**Table of Young's modulus, longitudinal speed of sound, formation energy and Debye temperature for crystals that contain silver**

The table lists the Young's modulus, longitudinal speed of sound, formation energy and Debye temperature of 14 crystals that contain silver, as calculated with PET-OMAD-S in UPET.

```
crystal              Young's modulus (GPa)  longitudinal speed of sound (km/s)  formation energy (eV/atom)  elastic Debye temperature (K)
Cu2AgSn (Pmn2_1)                     88.44                                3.95                        0.02                          248.5
Al3InAg4 (P-6m2)                     59.71                                3.94                       -0.03                          219.3
AlAg8 (I4/mmm)                      103.55                                4.06                       -0.04                          258.0
Zn3Ag5 (Amm2)                        79.68                                3.88                       -0.06                          231.0
CuAg3Au2Sn6 (R-3)                    56.34                                3.27                       -0.08                          176.9
Al2CuAg (P-6m2)                      88.79                                4.84                       -0.10                          310.1
AlAgSiTe4 (I-4)                      48.49                                3.29                       -0.18                          202.4
ZnAl4Ag2Pd (Amm2)                    70.33                                4.48                       -0.22                          264.4
In3AgAs2Se2 (P-4m2)                  51.46                                3.71                       -0.28                          203.2
CaAgGe (P-62m)                       72.25                                4.11                       -0.47                          262.2
BeAg2SiS4 (C2)                       42.82                                4.45                       -0.48                          242.3
AgGaS2 (I-42d)                       55.58                                4.47                       -0.52                          250.9
LiAgS (Pnma)                         30.30                                2.90                       -0.61                          204.9
RbAg3Cl4 (Pm-3m)                     27.73                                3.17                       -0.67                          169.0
```

Values of Young's modulus extend from 27.73 GPa, calculated for RbAg3Cl4, up to 103.55 GPa, calculated for AlAg8. A higher formation energy is in general accompanied by a higher Young's modulus.

The tendency is not followed by Al3InAg4 and Al2CuAg. Although the formation energy of Al3InAg4 is higher (-0.03 eV/atom against -0.10 eV/atom), its Young's modulus is lower than that of Al2CuAg (59.71 GPa against 88.79 GPa). Averaged over the 3 crystals that contain sulfur, the Young's modulus is 42.90 GPa, compared with 67.89 GPa for the rest of the table.